Band gap and interlayer binding energy of sheets that contain bismuth

We list 10 sheets that contain bismuth in the table below. Each row shows the band gap and interlayer binding energy of one crystal. These values were computed with PBE+D3(BJ) in Quantum ESPRESSO 7.5.

| crystal | form | band gap (eV) | binding energy of the two layers (J/m²) |
|---|---|---|---|
| BiSbS3 | turned 180°, S over Bi | 0.66 | 0.340 |
| Bi2S3 | parallel, S over a deeper S | 0.75 | 0.344 |
| Bi2Se2S | turned 180°, Se over Bi | 0.59 | 0.365 |
| Bi2TeSe2 | turned 180°, Se over Te | 0.76 | 0.381 |
| BiSbTe2S | parallel, Te over Sb | 0.59 | 0.387 |
| Bi2Te2Se | turned 180°, Te over Bi | 0.58 | 0.404 |
| Bi2Te3 | turned 180°, Te over a deeper Te | 0.66 | 0.413 |
| BiSbTe3 | turned 180°, Te over a deeper Te | 0.52 | 0.438 |
| BiSbTe2Se | parallel, Te over Se | 0.43 | 0.444 |
| InBiPBr | turned 180°, Bi over In | 0.00 | 0.465 |

The highest interlayer binding energy belongs to InBiPBr. The lowest interlayer binding energy belongs to BiSbS3. Where the interlayer binding energy is higher, the band gap is usually smaller. Compare Bi2TeSe2 with BiSbS3. The interlayer binding energy is higher for Bi2TeSe2 (0.381 J/m² against 0.340 J/m²). The band gap is larger for Bi2TeSe2 (0.76 eV against 0.66 eV). This runs against the tendency. Consider the 4 crystals that contain sulfur. Their interlayer binding energy has a mean of 0.359 J/m². The other crystals have a mean interlayer binding energy of 0.424 J/m².